This table lists 9 point defects in crystals that contain oxygen together with their change in volume per atom and gap between filled and empty levels, each computed with PBEsol as implemented in VASP.

```
crystal  crystal structure                                          defect  change in volume (%)  gap between filled and empty levels (eV)
ScAlO3                Pnma                       Y-doped, cell of 40 atoms                  1.30                                       4.6
TaNbO5              P2_1/m                       V-doped, cell of 28 atoms                 -1.88                                       1.4
ZnSnO3                 R32                      Mg-doped, cell of 40 atoms                 -0.10                                       1.2
SiO2                P3_121                                        11.1% Sb                  6.60                                       0.5
SiGeO4                Cmmm  6.25% N, −1% biaxial strain in the (001) plane                  0.41                                       0.4
Mg4ZnO5               R-3m                      Al-doped, cell of 40 atoms                  0.98                                       0.0
Cr2CoO4             spinel                      Fe-doped, cell of 28 atoms                  0.43                                       0.0
MoPO5                 P4/n                      Sn-doped, cell of 28 atoms                  3.37                                       0.0
GaInO3                 R32                                          25% Zn                 -2.43                                       0.0
```

The change in volume per atom and the gap between filled and empty levels do not appear to be related in any systematic way here.